### Crystals of space group P-1 that contain carbon and their computed volume per atom and density

The volume per atom and density shown in the table for 8 crystals of space group P-1 that contain carbon are not measured but computed, using PBE+D3(BJ) as implemented in the unnamed code.

| crystal | volume per atom (Å³) | density (g/cm³) |
|---|---|---|
| AsPH8C4S2O | 11.34 | 2.1 |
| HgC4F6 | 15.43 | 3.5 |
| C | 9.12 | 2.2 |
| H5C3 | 7.91 | 1.1 |
| CdH4C4N2Cl2 | 14.19 | 2.4 |
| HgH4C4N2Cl2 | 13.33 | 3.4 |
| BH8C2N | 7.95 | 1.0 |
| H2C2O | 10.41 | 1.3 |

The two ends of the table in density are HgC4F6, with 3.5 g/cm³, and BH8C2N, with 1.0 g/cm³, the former having the highest density and the latter the lowest density. A general trend links the two properties, in that a higher density usually comes with a larger volume per atom. A counterexample is provided by C, whose density of 2.2 g/cm³ is higher than the 2.1 g/cm³ of AsPH8C4S2O, while its volume per atom (9.12 Å³) is nevertheless smaller than the 11.34 Å³ of AsPH8C4S2O. For any crystal, the density equals the mean atomic mass over the volume per atom, and a factor of 1.6605 converts the ratio of u to Å³ into g/cm³.